# Table of formation energy, density and mean nearest-neighbour distance: crystals of space group Pmm2

Here are the formation energy, density and mean nearest-neighbour distance of 12 crystals of space group Pmm2. None of these values is taken from experiment: each comes from my own PBEsol calculation in VASP.

```
crystal	formation energy (eV/atom)	density (g/cm³)	mean nearest-neighbour distance (Å)
Ti3Zn	-0.0426	5.49	2.7652
Ti2NbVPdSi3	-0.5375	6.33	2.5729
AuSn2PO6	-1.0635	7.22	1.9648
TaNb2GeO8	-2.3206	7.48	2.0459
Nb3Zn	0.1353	8.49	2.6492
ZnCd3Cu4Ag4	0.0860	9.33	2.6301
ZrAg5Sn2	-0.0883	9.57	2.9087
Ni2AgSn	-0.0273	10.00	2.6476
Cu6SnPb	0.0782	10.17	2.5824
NbRe2WP4	-0.5066	11.20	2.4420
ZrTa3Nb2Sn2	-0.1438	11.75	2.6899
Ta2Nb2CN2	-0.9763	11.77	2.1549
```

I find the highest density for Ta2Nb2CN2 (11.77 g/cm³) and the lowest for Ti3Zn (5.49 g/cm³). Knowing the density of a crystal in this table tells me little about its formation energy.